Band gaps in crystals that contain strontium

For 14 crystals that contain strontium, the band gaps were calculated with PBE using FLEUR MaX-R8.1, and the results are collected in the following table. The atomic positions and cell shapes were optimized in advance with another method, PBEsol. The mean atomic mass is derived from the composition given by the formula, not from any calculation.

```json
[
  {"crystal": "Sr2ZrTiO6 (P4/mcc)", "band gap (eV)": 2.67, "mean atomic mass (u)": 41.0},
  {"crystal": "Sr2ZrTiO6 (I4/m)", "band gap (eV)": 2.73, "mean atomic mass (u)": 41.0},
  {"crystal": "SrZrO3 (cubic perovskite)", "band gap (eV)": 3.38, "mean atomic mass (u)": 45.4},
  {"crystal": "CsSrF3 (R-3c)", "band gap (eV)": 6.61, "mean atomic mass (u)": 55.5},
  {"crystal": "Sr2HfSnO6 (P4/mmm)", "band gap (eV)": 2.84, "mean atomic mass (u)": 56.8},
  {"crystal": "SrMgGe (P-6m2)", "band gap (eV)": 0.00, "mean atomic mass (u)": 61.5},
  {"crystal": "Sr2HfPbO6 (P4/mmm)", "band gap (eV)": 1.99, "mean atomic mass (u)": 65.7},
  {"crystal": "SrBiNO2 (I4/mcm)", "band gap (eV)": 0.00, "mean atomic mass (u)": 68.5},
  {"crystal": "SrZn2As2 (P-3m1)", "band gap (eV)": 0.37, "mean atomic mass (u)": 73.6},
  {"crystal": "SrCaSn (Pnma)", "band gap (eV)": 0.28, "mean atomic mass (u)": 82.1},
  {"crystal": "Sr2TeS (P4/mmm)", "band gap (eV)": 1.86, "mean atomic mass (u)": 83.7},
  {"crystal": "SrHfZn4Sb4 (P2/m)", "band gap (eV)": 0.00, "mean atomic mass (u)": 101.5},
  {"crystal": "SrReBiSb (I4/mmm)", "band gap (eV)": 0.00, "mean atomic mass (u)": 151.1},
  {"crystal": "SrTl2 (P6_3/mmc)", "band gap (eV)": 0.00, "mean atomic mass (u)": 165.5}
]
```

As a rule, though not without exceptions, the crystals whose mean atomic mass is higher are those whose band gap is smaller. A case that does not fit is that of Sr2TeS and SrMgGe. The mean atomic mass is 83.7 u for Sr2TeS and 61.5 u for SrMgGe, and the band gap is 1.86 eV and 0.00 eV, so the crystal with the higher mean atomic mass here has the larger band gap. It is common for PBE to give band gaps smaller than those measured. Not all of these crystals are necessarily obtainable in practice, since calculations like these cannot show that, and some exist only on paper.